## Density of states near the Fermi level, mean nearest-neighbour distance and formation energy across a set of crystals that contain rhodium

This section looks at 10 crystals that contain rhodium. For each of them, the density of states near the Fermi level, mean nearest-neighbour distance and formation energy were calculated with PBE, using VASP 6.6.1.

| crystal | structure | DOS within 0.2 eV of the Fermi level (states/eV per atom) | mean nearest-neighbour distance (Å) | formation energy (eV/atom) |
|---|---|---|---|---|
| InRh | CsCl type | 0.59 | 2.804 | −0.39 |
| CuRh | R-3m | 1.41 | 2.639 | 0.07 |
| Cu3Rh3Sn2 | R-3m | 0.65 | 2.637 | −0.07 |
| TiRh4W | F-43m | 1.56 | 2.675 | −0.01 |
| Rh3Mo | P6_3/mmc | 0.85 | 2.698 | −0.26 |
| Al3NiPtRh | P4mm | 0.38 | 2.567 | −0.88 |
| Al3Ni2Rh | P-3m1 | 0.56 | 2.530 | −0.77 |
| Co8RhRu | P3m1 | 1.03 | 2.491 | 0.07 |
| CoRh | WC type | 1.12 | 2.600 | 0.05 |
| RhGe | NiAs type | 0.37 | 2.534 | −0.46 |

TiRh4W has the highest density of states near the Fermi level in the table (1.56 states/eV per atom), while the lowest density of states near the Fermi level belongs to RhGe (0.37 states/eV per atom). The density of states near the Fermi level and the formation energy seem to follow each other: in most cases, a crystal with a higher density of states near the Fermi level also has a higher formation energy. An exception is TiRh4W: its density of states near the Fermi level is higher than that of Co8RhRu (1.56 states/eV per atom against 1.03 states/eV per atom), yet its formation energy is lower (−0.01 eV/atom against 0.07 eV/atom).